The band gaps given here for 10 crystals of space group C2 come from revTPSS calculations in VASP 6.6.1. All calculations use structures relaxed earlier with PBEsol. Unlike the other columns, the mean atomic mass comes from the formula alone.

```
crystal     mean atomic mass (u)  band gap (eV)
Cu2IN                      67.00          0.000
TaNbP2                     83.95          0.000
Ta3Nb3PN5                  76.88          0.000
W2MoSiGe5                  94.98          0.000
Cu2NCl                     44.14          0.000
TaNbN2                     75.47          0.559
Ga2Ag2Se3S                 78.02          0.699
KCrAs2O7                   32.08          1.806
SiGeSn2O8                  38.84          2.896
Si2SnO6                    30.10          3.585
```

Where the mean atomic mass is higher, the band gap is mostly smaller. The tendency fails for Ga2Ag2Se3S compared with Cu2NCl: mean atomic mass 78.02 u against 44.14 u, yet band gap 0.699 eV against 0.000 eV, so its band gap is larger despite its higher mean atomic mass. Mean band gap: 2.762 eV for the 3 crystals that contain oxygen, 0.180 eV for the rest.